**Density of states near the Fermi level, outward shift of the neighbours, defect formation energy and maximum shift of a host atom for a set of point defects in crystals that contain barium**

The table below lists 11 point defects in crystals that contain barium with their density of states near the Fermi level, outward shift of the neighbours, defect formation energy and maximum shift of a host atom, all calculated with r2SCAN in VASP.

| crystal | crystal structure | defect | DOS within 0.4 eV of the Fermi level (states/eV per atom) | mean outward shift of neighbours (Å) | defect formation energy (eV) | max. shift of a host atom (Å) |
|---|---|---|---|---|---|---|
| BaRu2As2 | I4/mmm | Ru-on-As antisite, cell of 25 atoms | 0.681 | −0.203 | 4.71 | 0.333 |
| BaAlGe | P-6m2 | Al vacancy, cell of 23 atoms | 0.491 | −0.075 | 1.14 | 0.155 |
| Ba3Ca | P6_3/mmc | Ba vacancy, cell of 23 atoms | 1.689 | −0.040 | 1.13 | 0.274 |
| BaAl9Fe2 | P6/mmm | Fe vacancy, cell of 23 atoms | 0.403 | 0.008 | 1.14 | 0.086 |
| BaAu2 | P6/mmm | Ba vacancy, cell of 35 atoms | 0.262 | 0.009 | 3.45 | 0.079 |
| BaMoO3 | cubic perovskite | Ba vacancy, cell of 34 atoms | 0.364 | 0.017 | 3.89 | 0.052 |
| BaMg2 | P6_3/mmc | Mg vacancy (6-fold site), cell of 35 atoms | 0.790 | 0.053 | 0.91 | 0.063 |
| Ba2LaTaCu2O8 | P4/mmm | O vacancy (next to 2 Ta), cell of 27 atoms | 0.141 | 0.099 | 5.51 | 0.502 |
| BaHg | CsCl type | Ba vacancy, cell of 31 atoms | 0.808 | 0.149 | 0.69 | 0.185 |
| Ba3ZnRu2O9 | P-3m1 | Ru vacancy, cell of 29 atoms | 0.643 | 0.194 | 6.74 | 0.230 |
| Ba3N | P6_3/mcm | Ba vacancy, cell of 23 atoms | 0.729 | 0.357 | 0.90 | 0.365 |

We see no clear link between the outward shift of the neighbours and the maximum shift of a host atom for these crystals.